### Results for crystals of four elements: formation energy and band gap

Calculations with PBE in GPAW yield the formation energy and band gap for 14 crystals of four elements. These values make up the table. The mean atomic mass in the table comes from the chemical formula, not from the calculations.

| crystal | structure | formation energy (eV/atom) | band gap (eV) | mean atomic mass (u) |
|---|---|---|---|---|
| TiSi2CO8 | C2 | −2.23 | 3.8 | 20.34 |
| Zr2HfTiO8 | Amm2 | −3.26 | 2.7 | 44.73 |
| Ba2SrTi3O9 | P3m1 | −3.08 | 2.4 | 43.32 |
| Al5InAsP5 | R3 | −0.54 | 1.9 | 39.96 |
| TiSiSn2O8 | Immm | −2.12 | 1.7 | 36.78 |
| Al2GaAs2P | P1 | −0.47 | 1.4 | 50.75 |
| Ag6BiSbSe6 | R3 | −0.15 | 0.7 | 103.70 |
| AlInCu2Se4 | P-3m1 | −0.37 | 0.5 | 73.10 |
| Hf3TiSi2Ge2 | Fmmm | −0.44 | 0.0 | 98.10 |
| Cd5Hg5Se8S2 | Cm | −0.43 | 0.0 | 113.04 |
| NiCuAg4Sn2 | Pm | 0.04 | 0.0 | 98.89 |
| HfAlFe2Sb | I4mm | −0.07 | 0.0 | 87.78 |
| VGeSnC | P-4m2 | 0.55 | 0.0 | 63.57 |
| Ni2Ru2SiGe | P3m1 | −0.27 | 0.0 | 70.04 |

For the 4 crystals that contain oxygen, the mean band gap is 2.6 eV. It is 0.4 eV for all other crystals. As a rule, a higher formation energy goes with a smaller band gap, though the rule need not hold for every pair. Compare Ag6BiSbSe6 with Hf3TiSi2Ge2. The formation energy is −0.15 eV/atom for Ag6BiSbSe6 and −0.44 eV/atom for Hf3TiSi2Ge2. The band gap, however, is 0.7 eV for Ag6BiSbSe6 and 0.0 eV for Hf3TiSi2Ge2, so it is larger for Ag6BiSbSe6.